# Computed formation energy and density: crystals that contain hafnium

The formation energy and density shown here for 14 crystals that contain hafnium are calculated values. SevenNet was used, with SevenNet-0 as the method. The mean atomic mass column is obtained from the formula alone, not from the calculations.

<table>
<tr><th>crystal</th><th>formation energy (eV/atom)</th><th>mean atomic mass (u)</th><th>density (g/cm³)</th></tr>
<tr><td>CaSc2HfO6 (P4/mmm)</td><td>−2.823</td><td>40</td><td>5.33</td></tr>
<tr><td>ZrHfS4 (P4/mmm)</td><td>−1.384</td><td>66</td><td>5.42</td></tr>
<tr><td>SrHfTi2O6 (P4/mmm)</td><td>−2.766</td><td>46</td><td>6.43</td></tr>
<tr><td>Hf3TiO8 (P-4m2)</td><td>−3.361</td><td>59</td><td>8.97</td></tr>
<tr><td>HfRhSn (P-62m)</td><td>−0.566</td><td>133</td><td>11.52</td></tr>
<tr><td>HfMnIn2Si2 (P-3m1)</td><td>0.107</td><td>87</td><td>7.79</td></tr>
<tr><td>HfZnO3 (R3c)</td><td>−2.672</td><td>58</td><td>8.19</td></tr>
<tr><td>Zr2HfSnPb4O12 (I4mm)</td><td>−2.240</td><td>75</td><td>8.44</td></tr>
<tr><td>ZrHf5O2 (C2)</td><td>−1.285</td><td>127</td><td>12.14</td></tr>
<tr><td>Zr3HfAl12 (Amm2)</td><td>−0.472</td><td>48</td><td>4.63</td></tr>
<tr><td>NaLaZrHfO6 (F-43m)</td><td>−3.121</td><td>53</td><td>6.19</td></tr>
<tr><td>LiHf2GaO6 (P4/mmm)</td><td>−2.293</td><td>53</td><td>6.61</td></tr>
<tr><td>KLaHf2O6 (Amm2)</td><td>−3.333</td><td>63</td><td>7.42</td></tr>
<tr><td>Ba2HfTiO6 (Amm2)</td><td>−3.277</td><td>60</td><td>6.93</td></tr>
</table>

When the crystals are compared by density, those with the higher values are mostly found to have a higher mean atomic mass too. This does not hold for every pair. HfZnO3 has a higher density than ZrHfS4 (8.19 g/cm³ against 5.42 g/cm³), but a lower mean atomic mass (58 u against 66 u). For ZrHfS4 and HfZnO3, the ordering in density is set by the volume per atom. The atoms of ZrHfS4 take up more room (20.3 Å³ against 11.8 Å³), and this outweighs their higher mass, since density is the ratio of the two. Among the listed crystals, the density is highest for ZrHf5O2, at 12.14 g/cm³, and lowest for Zr3HfAl12, at 4.63 g/cm³.